This table gives calculated values of the surface energy, electron affinity, mean nearest-neighbour distance and minimum direct gap for 9 films with (001) faces. The calculations were carried out with PBEsol in CP2K 2026.2.

| crystal | crystal structure | film | surface energy (J/m²) | electron affinity (eV) | mean nearest-neighbour distance (Å) | minimum direct gap (eV) |
|---|---|---|---|---|---|---|
| LiScO2(001) | P4_12_12 | 6.6 Å | 1.29 | 1.609 | 1.9087 | 3.501 |
| TiO2(001) | I4_1/amd | 9.6 Å | 1.21 | 4.853 | 1.9316 | 1.773 |
| ZrTiO4(001) | P2_1 | 10.2 Å | 2.59 | 1.335 | 1.9320 | 2.651 |
| MgF2(001) | rutile | 7.6 Å | 1.16 | 1.841 | 1.9426 | 5.850 |
| LaNbO4(001) | I4_1/a | 11.7 Å | 0.76 | 3.030 | 1.9580 | 3.909 |
| SnO2(001) | Pa-3 | 5.2 Å | 1.47 | 6.534 | 2.0455 | 0.897 |
| NaF(001) | rock salt | 4.7 Å | 0.32 | 1.109 | 2.3181 | 5.653 |
| RuTe2(001) | Pa-3 | 9.6 Å | 1.02 | 4.547 | 2.5955 | 0.381 |
| PbTe(001) | rock salt | 9.8 Å | 0.29 | 3.626 | 3.1771 | 0.649 |

As a rule, though not without exceptions, the crystals whose surface energy is higher are those whose mean nearest-neighbour distance is smaller. A case that does not fit is that of ZrTiO4(001) and LiScO2(001). The surface energy is 2.59 J/m² for ZrTiO4(001) and 1.29 J/m² for LiScO2(001), and the mean nearest-neighbour distance is 1.9320 Å and 1.9087 Å, so the crystal with the higher surface energy here has the larger mean nearest-neighbour distance. In this set, PbTe(001) stands at the top in mean nearest-neighbour distance, with 3.1771 Å, and LiScO2(001) at the bottom, with 1.9087 Å.